**Mean nearest-neighbour distance and band gap for a set of crystals that contain potassium**

Calculations with PBEsol in VASP 6.6.1 provided the mean nearest-neighbour distance and band gap of 10 crystals that contain potassium, which are summarized in the table below.

```
crystal           mean nearest-neighbour distance (Å)  band gap (eV)
Cs2KSbI6 (Fm-3m)                                3.297          2.318
K2Zn2O3 (P2_1/c)                                2.135          1.451
KSn2BiO6 (Amm2)                                 2.132          1.257
KScPb2Se6 (Amm2)                                2.734          0.000
K2TaBr6 (Fm-3m)                                 2.792          0.000
K3Li (Fm-3m)                                    4.173          0.000
CsK2Na (P4/mmm)                                 4.337          0.000
KAgF3 (P4/mmm)                                  2.328          0.000
KMnCu3S4 (P-43m)                                2.293          0.000
KLaRu2O6 (Amm2)                                 2.076          0.000
```

In this table, the mean nearest-neighbour distance and the band gap show no clear relation to each other.

These calculations say nothing about whether all of the crystals can be made, and some of them have so far been described only on paper.